In the table, 11 crystals of space group C2 are given with their effective hole mass and effective electron mass, which were obtained from PBEsol calculations in Quantum ESPRESSO 7.5. The mean atomic mass is not a calculated result but follows from the formula.

| crystal | mean atomic mass (u) | hole mass (mₑ) | electron mass (mₑ) |
|---|---|---|---|
| Sc2GaInSi4O14 | 27.76 | 2.3 | 0.563 |
| Al3Ga4As7 | 63.16 | 0.1 | 0.061 |
| Al2Ga2P3Cl3 | 39.27 | 0.5 | 0.167 |
| AuAsP2Se7 | 80.60 | 0.8 | 0.389 |
| CdHgSnSe2S2 | 93.40 | 0.3 | 0.117 |
| GaAlN2 | 31.18 | 0.5 | 0.245 |
| Ga2In3P5 | 63.88 | 0.2 | 0.071 |
| Mg3ZnGe4O12 | 31.04 | 1.9 | 0.326 |
| AlInCu2W4O16 | 52.51 | 2.2 | 1.608 |
| TiHg4GeSe8 | 111.04 | 0.9 | 0.171 |
| AlIn4SbAs2P2 | 81.98 | 0.1 | 0.031 |

A tendency can be seen for the effective hole mass to be larger in crystals whose effective electron mass is larger. An exception is found for AuAsP2Se7 and Mg3ZnGe4O12: the effective electron mass of AuAsP2Se7 is larger (0.389 mₑ against 0.326 mₑ), yet its effective hole mass is smaller (0.8 mₑ against 1.9 mₑ). Among the listed crystals, 3 contain oxygen. Their mean effective hole mass is 2.1 mₑ, against 0.4 mₑ for the others.